I calculated the maximum gap near the Fermi level and substitution energy of 10 molybdenum-doped crystals that contain oxygen with PBEsol, using Quantum ESPRESSO 7.5, and collected the results in the table below.

| crystal | crystal structure | defect | max. gap near the Fermi level (eV) | substitution energy (eV) |
|---|---|---|---|---|
| CaWO4 | I4_1/a | Mo-doped, cell of 24 atoms | 3.6 | 0.468 |
| MnWO4 | P2/c | Mo-doped, cell of 24 atoms | 0.2 | 0.554 |
| WO3 | P4/nmm | Mo-doped, −1% biaxial strain in the (001) plane, cell of 32 atoms | 0.5 | 0.815 |
| V2AlAuO7 | C2 | Mo-doped, cell of 33 atoms | 1.5 | 2.161 |
| Li2NbAsO6 | R3 | Mo-doped, cell of 40 atoms | 2.2 | 2.734 |
| Sr3V2O8 | R-3m | Mo-doped, cell of 26 atoms | 3.5 | 3.157 |
| LaYNb2O8 | C2 | Mo-doped, cell of 24 atoms | 2.6 | 3.217 |
| K2TaNbO6 | P4/mmm | Mo-doped, cell of 40 atoms | 1.4 | 3.363 |
| TaNbO5 | Pm | Mo-doped, cell of 28 atoms | 1.5 | 3.506 |
| TaBO4 | I4_1/amd | Mo-doped, cell of 36 atoms | 1.8 | 4.286 |

I could not find a clear link between the substitution energy and the maximum gap near the Fermi level in these data.

These are neutral defects. Any atom added or removed is taken from or given to the pure element.